## Computed distance to the site's neighbours and change in volume per atom for point defects in crystals that contain oxygen

For 14 point defects in crystals that contain oxygen, the distance to the site's neighbours and change in volume per atom were calculated with PET-OMat-S using UPET 0.3.1. The results are tabulated below.

| crystal | crystal structure | defect | mean distance to neighbours (Å) | change in volume (%) |
|---|---|---|---|---|
| MgZnO2 | P4/mmm | 10% In | 2.196 | 2.85 |
| Hf2GeO6 | C222 | 16.7% N | 2.039 | 2.02 |
| LiO | P6_3/mmc | Na-doped, cell of 72 atoms | 2.261 | 1.74 |
| Al2O3 | C2/m | Ga-doped, cell of 40 atoms | 1.853 | 0.73 |
| BaSnO3 | cubic perovskite | Nb-doped, cell of 40 atoms | 2.033 | 0.07 |
| ZrTiO4 | Pmma | V-doped, cell of 48 atoms | 1.986 | -0.02 |
| Ba2TaBiO6 | R-3 | Si-doped, cell of 40 atoms | 2.266 | -0.34 |
| Li2MnO2 | P-3m1 | 8.33% N | 2.096 | -0.37 |
| Sc2GaInO6 | R3 | Al-doped, cell of 40 atoms | 1.980 | -0.86 |
| LaNbO4 | I4_1/a | 25% Ce | 2.480 | -0.95 |
| Ba3MoO6 | C2/m | Pb-doped, cell of 40 atoms | 2.541 | -1.26 |
| Ga2O3 | R-3c | Si-doped, cell of 40 atoms | 1.849 | -1.30 |
| HfO2 | P2_1/c | 25% Cu | 2.160 | -2.20 |
| PbO2 | Pa-3 | 6.25% Ge | 1.978 | -2.47 |

Of all entries, Pb-doped Ba3MoO6 gave the largest distance to the site's neighbours (2.541 Å) and Si-doped Ga2O3 the smallest (1.849 Å). The distance to the site's neighbours and the change in volume per atom showed no evident connection across these crystals. For the 3 entries that contain barium, the mean distance to the site's neighbours came to 2.280 Å. For the others it came to 2.080 Å.